## Band gap, ionisation energy and electron affinity across films that contain phosphorus

We look at 9 films that contain phosphorus. Their band gap, ionisation energy and electron affinity were calculated with LDA. The code was CP2K. These calculations start from structures relaxed with PBEsol.

| crystal | crystal structure | film | band gap (eV) | ionisation energy (eV) | electron affinity (eV) |
|---|---|---|---|---|---|
| InBP2(11-20) | R3m | 5.4 Å | 0.192 | 4.50 | 4.3 |
| Ga5As4P(11-20) | R3m | 7.9 Å | 0.948 | 5.08 | 4.1 |
| Ga5SbAs2P2(010) | Cm | 6.0 Å | 0.146 | 5.14 | 5.0 |
| AlGa3As3P(11-20) | R3m | 9.9 Å | 0.738 | 5.18 | 4.4 |
| AlGa2As2P(11-20) | P3m1 | 4.0 Å | 1.719 | 5.56 | 3.8 |
| Al4AsP3(11-20) | R3m | 5.9 Å | 0.261 | 5.58 | 5.3 |
| In2PN(11-20) | P3m1 | 3.8 Å | 1.553 | 5.60 | 4.0 |
| Al2B3P5(010) | Cm | 3.4 Å | 1.487 | 5.85 | 4.4 |
| Al2PN(11-20) | P3m1 | 3.5 Å | 2.597 | 5.88 | 3.3 |

Al2PN(11-20) has the highest ionisation energy, at 5.88 eV. InBP2(11-20) has the lowest, at 4.50 eV. Ionisation energy and band gap tend to go together. Where the ionisation energy is higher, the band gap is usually larger too. The tendency does not hold for Al4AsP3(11-20) and Ga5As4P(11-20). The ionisation energy is 5.58 eV for Al4AsP3(11-20) and 5.08 eV for Ga5As4P(11-20). The band gap is 0.261 eV for Al4AsP3(11-20) and 0.948 eV for Ga5As4P(11-20), so smaller for Al4AsP3(11-20). AlGa2As2P(11-20) and Al4AsP3(11-20) have nearly the same ionisation energy: 5.56 eV and 5.58 eV. Their band gap differs clearly: 1.719 eV against 0.261 eV.